The table below lists the distance to the site's neighbours and maximum gap near the Fermi level of 15 point defects in crystals that contain silicon, calculated with r2SCAN in VASP 6.6.1.

```
crystal	crystal structure	defect	mean distance to neighbours (Å)	max. gap near the Fermi level (eV)
SiC	P6_3mc	12.5% In	2.1757	0.255
Si3Ge4Sn3	Cm	P-doped, cell of 30 atoms	2.5596	0.261
Si3Sn	P-4m2	Sb-doped, cell of 32 atoms	2.5941	0.276
Si	diamond	6.25% Sb	2.5516	0.401
Si5Ge2	R-3m	8.33% Ga	2.3952	0.461
Si6Ge	R3m	As-doped, cell of 42 atoms	2.4211	0.619
ZnSiAs2	I-42d	Sb-doped, cell of 32 atoms	2.6704	0.681
Si3Ge3N8	Pm	Sb-doped, cell of 28 atoms	2.0275	1.634
SnSiO4	P2_1	Ta-doped, cell of 24 atoms	1.9763	1.880
SiO2	P6_322	Fe-doped, cell of 36 atoms	1.7840	2.413
BaSi6N8	Imm2	6.25% C	1.8165	2.460
SiCO4	I4_1md	25% Ga	1.7401	2.633
HfSiO4	Cmmm	Y-doped, cell of 24 atoms	2.1849	2.752
SiGeN2O	Cc	16.7% Ga	1.8706	4.022
MgSiO3	Cmcm	Ge-doped, cell of 30 atoms	1.8863	5.267
```

A larger maximum gap near the Fermi level tends to go with a smaller distance to the site's neighbours, although the relation is not strict. Against this tendency, the distance to the site's neighbours of Sb-doped ZnSiAs2 is larger than that of SiC with 12.5% In, 2.6704 Å as opposed to 2.1757 Å, even though Sb-doped ZnSiAs2 has the larger maximum gap near the Fermi level of the two (0.681 eV as opposed to 0.255 eV). The 6 crystals that contain oxygen have a mean distance to the site's neighbours of 1.9070 Å, compared with 2.3569 Å for the rest.